Each row gives one of 16 crystals of space group P3m1 that contain sulfur. The columns hold the bulk modulus, lattice parameter a and elastic constant C11, as calculated with LDA in CP2K.

| crystal | bulk modulus (GPa) | a (Å) | C11 (GPa) |
|---|---|---|---|
| Sn2TeSeS2 | 38.6 | 3.7645 | 94.35 |
| LaYS3 | 72.6 | 4.4607 | 110.56 |
| Zn2CdS3 | 76.7 | 3.8495 | 118.22 |
| GeSnSeS | 32.3 | 3.7383 | 59.20 |
| Cd2HgS3 | 64.6 | 4.1118 | 94.56 |
| Sn4Se3S5 | 39.4 | 3.6955 | 128.99 |
| Ge2SnS3 | 54.2 | 3.8112 | 118.29 |
| Zn5HgS6 | 81.4 | 3.7907 | 121.56 |
| Mg2HgSeS2 | 55.8 | 4.1115 | 87.31 |
| Zn2Hg2SeS3 | 68.7 | 3.9401 | 91.97 |
| Bi2SbS3 | 49.5 | 4.0238 | 99.10 |
| ZnCd2S3 | 69.0 | 3.9687 | 100.43 |
| Al4Se3S | 32.2 | 3.6533 | 103.17 |
| Sn2Se3S | 38.6 | 3.7650 | 119.76 |
| Zr2SeS3 | 42.8 | 3.6139 | 141.29 |
| Ti2Se3S | 46.9 | 3.4130 | 136.25 |

- The lattice parameter a is largest for LaYS3, with 4.4607 Å. It is smallest for Ti2Se3S, with 3.4130 Å.
- Crystals with a larger lattice parameter a mostly have a higher bulk modulus as well. The tendency has exceptions.
- Mg2HgSeS2 and Zn5HgS6 do not fit the tendency. The lattice parameter a is 4.1115 Å for Mg2HgSeS2 and 3.7907 Å for Zn5HgS6. The bulk modulus is 55.8 GPa for Mg2HgSeS2 and 81.4 GPa for Zn5HgS6, so the bulk modulus of Mg2HgSeS2 is lower.
- Split the table into the 9 crystals that contain selenium and the rest. The mean lattice parameter a is 3.7439 Å for the first group and 4.0023 Å for the second.
- A similar lattice parameter a does not mean a similar bulk modulus. Zn2CdS3 has 3.8495 Å and 76.7 GPa, while Ge2SnS3 has 3.8112 Å and 54.2 GPa.

The calculations say nothing about whether these crystals can be made. Some have only been computed.